# Calculated basal-plane Drude plasma energy, volume per atom, product of resistivity and mean free path and lattice parameter c for crystals of space group P4mm that contain rhodium

For 8 crystals of space group P4mm that contain rhodium, the basal-plane Drude plasma energy, volume per atom, product of resistivity and mean free path and lattice parameter c were calculated with PBEsol using GPAW 26.7.0. The values are given below.

| crystal | basal-plane Drude plasma energy (eV) | volume per atom (Å³) | resistivity × mean free path (×10⁻¹⁶ Ω m²) | c (Å) |
|---|---|---|---|---|
| TiAlCoRh | 3.73 | 13.033 | 14.615 | 5.7626 |
| HfAlCoRh | 4.41 | 14.350 | 13.682 | 5.8830 |
| TaAlCoRh | 5.15 | 13.467 | 9.093 | 6.7025 |
| NbAlCoRh | 5.30 | 13.422 | 8.782 | 6.7117 |
| Cu2PtRh | 5.89 | 12.986 | 7.158 | 7.1438 |
| PtRhRu2 | 8.66 | 13.810 | 4.552 | 7.6676 |
| PtRhIr2 | 8.19 | 14.191 | 4.837 | 7.7090 |
| PtRhMo2 | 6.49 | 14.802 | 9.016 | 8.0144 |

Basal-plane Drude plasma energy and product of resistivity and mean free path run roughly against each other: the crystals with a higher basal-plane Drude plasma energy mostly have a smaller product of resistivity and mean free path. An exception is found for PtRhMo2 and NbAlCoRh: PtRhMo2 has the higher basal-plane Drude plasma energy of the two (6.49 eV against 5.30 eV), yet its product of resistivity and mean free path is larger (9.016 ×10⁻¹⁶ Ω m² against 8.782 ×10⁻¹⁶ Ω m²). When only the 4 crystals that contain platinum are considered, the mean basal-plane Drude plasma energy is 7.31 eV. The rest average 4.65 eV.